We start with 9 crystals of space group Amm2. Their Poisson's ratio, Debye temperature and Young's modulus were calculated with MACE-MPA-0 in MACE, and the table shows the results.

```
crystal      Poisson's ratio  elastic Debye temperature (K)  Young's modulus (GPa)
Ni2Pt4Si3               0.40                            233                  100.5
Mg2Zn2TeS3              0.34                            268                   49.8
BaSrCu2Ge6              0.33                            220                   54.5
GaIn3SbP3               0.31                            262                   70.3
Ga12CoIr3               0.30                            308                  131.7
Ga2In2Sb3As             0.30                            210                   55.0
Sr3CaZn2N4              0.29                            347                   86.3
Li8SnPbO8               0.27                            461                  102.9
TiNbAl4                 0.26                            561                  198.7
```

Of all the crystals in the table, TiNbAl4 has the highest Young's modulus, at 198.7 GPa, and Mg2Zn2TeS3 the lowest Young's modulus, at 49.8 GPa. The Debye temperature follows the Young's modulus fairly well here. In most pairs of crystals, the one with the higher Young's modulus also has the higher Debye temperature. Ni2Pt4Si3 and Mg2Zn2TeS3 are an example that does not fit. Although the Young's modulus of Ni2Pt4Si3 is higher (100.5 GPa, versus 49.8 GPa for Mg2Zn2TeS3), its Debye temperature is lower (233 K, versus 268 K).